The density and effective hole mass given here for 8 crystals that contain iodine are computed values. They come from r2SCAN+D3(BJ) calculations carried out with VASP.

| crystal | density (g/cm³) | hole mass (mₑ) |
|---|---|---|
| TeI4 (I4_1/amd) | 4.9 | 1.484 |
| BiI3 (R-3) | 5.6 | 1.277 |
| ZrI4 (P2/c) | 4.8 | 0.727 |
| SbSeI (Pnma) | 5.7 | 0.849 |
| BiSbI6 (P312) | 5.3 | 1.128 |
| ZrIN (Pmmn) | 5.3 | 0.406 |
| TeI2 (rutile) | 4.3 | 0.851 |
| HgI2 (P4_2/nmc) | 6.1 | 0.504 |

No clear trend links the effective hole mass to the density here. Of all crystals listed, HgI2 has the highest density (6.1 g/cm³). TeI2 has the lowest density (4.3 g/cm³).